For 9 crystals of space group Pmn2_1, the table gives the maximum zone-centre phonon frequency without LO shift, shear modulus and Poisson's ratio as calculated with MACE-MPA-0. The calculations were run in MACE 0.3.16.

| crystal | max. phonon at Γ, no LO shift (cm⁻¹) | shear modulus (GPa) | Poisson's ratio |
|---|---|---|---|
| TiNbSe4 | 252 | 42.33 | 0.174 |
| CoNiSiGe | 354 | 76.13 | 0.296 |
| Zr2Ni2SiGe | 355 | 80.37 | 0.278 |
| Ru2SiGe | 357 | 107.62 | 0.268 |
| PtIrSiGe | 376 | 73.03 | 0.330 |
| NiPdSi2 | 380 | 66.62 | 0.317 |
| Co2W2BP | 518 | 139.42 | 0.315 |
| ZrSiSnC | 645 | 38.88 | 0.308 |
| VWO5 | 821 | 54.27 | 0.320 |

There is a general tendency for the maximum zone-centre phonon frequency without LO shift and the Poisson's ratio to rise together, though not in every case. This does not hold for ZrSiSnC and PtIrSiGe. Although ZrSiSnC has a higher maximum zone-centre phonon frequency without LO shift, 645 cm⁻¹ against 376 cm⁻¹, its Poisson's ratio of 0.308 is lower than the 0.330 of PtIrSiGe.

The same happens with Ru2SiGe and CoNiSiGe. Although Ru2SiGe has a higher maximum zone-centre phonon frequency without LO shift than CoNiSiGe (357 cm⁻¹ versus 354 cm⁻¹), it has a Poisson's ratio of 0.268, which is lower than the 0.296 found for CoNiSiGe. VWO5 has the highest maximum zone-centre phonon frequency without LO shift in the table, 821 cm⁻¹, and TiNbSe4 the lowest, 252 cm⁻¹.